Crystals that contain germanium compared by density and Poisson's ratio

The table below lists the density and Poisson's ratio of 21 crystals that contain germanium, all calculated with PET-OMAD-S in UPET 0.3.1.

\begin{tabular}{lrr}
\hline
crystal & density (g/cm³) & Poisson's ratio \\
\hline
Pt4SiGe (C2/m) & 15.404 & 0.380 \\
RuMo3Ge4 (R3) & 9.508 & 0.283 \\
GePb2C (P-4m2) & 8.472 & 0.348 \\
BaGe2Pb (C2/m) & 7.413 & 0.316 \\
TiNbGe2 (Cmmm) & 7.365 & 0.352 \\
LaCdGe (P6\_3mc) & 7.155 & 0.255 \\
TiMoSiGe (P-6m2) & 6.694 & 0.312 \\
TiMoSiGe (P3m1) & 6.689 & 0.301 \\
Ti2WSi5Ge (C2) & 6.561 & 0.210 \\
GeO2 (rutile) & 6.149 & 0.263 \\
Ba2Ge5Sn (Amm2) & 6.102 & 0.266 \\
Si3Ge3Pb2 (Cm) & 5.864 & 0.286 \\
Si3Ge2PbC2 (Cmm2) & 5.668 & 0.280 \\
Ge4SnTe2S3 (R3m) & 5.515 & 0.314 \\
Ge11Sn3 (Cm) & 5.443 & 0.271 \\
SiGe3Sn2 (Imm2) & 5.143 & 0.282 \\
Ba3Al3SiGe2H3 (R3) & 4.491 & 0.198 \\
Mg2ZnGe3S6 (P2/m) & 4.040 & 0.259 \\
CaGe (Cmcm) & 3.902 & 0.205 \\
CaMgGe (half-Heusler) & 3.002 & 0.256 \\
Li3Ge (Fm-3m) & 2.638 & 0.234 \\
\hline
\end{tabular}

Looking at Poisson's ratio alone, Pt4SiGe leads with 0.380, and Ba3Al3SiGe2H3 trails with 0.198. As a rule, Poisson's ratio and density rise together in this table. The tendency has exceptions, among them Ge4SnTe2S3 and LaCdGe. Although the Poisson's ratio of Ge4SnTe2S3 is higher, at 0.314 against 0.255, its density is lower: 5.515 g/cm³ against 7.155 g/cm³. The comparison of SiGe3Sn2 with Ti2WSi5Ge runs against the trend as well. Although SiGe3Sn2 has the higher Poisson's ratio (0.282 versus 0.210), the density of SiGe3Sn2, at 5.143 g/cm³, is lower than the 6.561 g/cm³ found for Ti2WSi5Ge.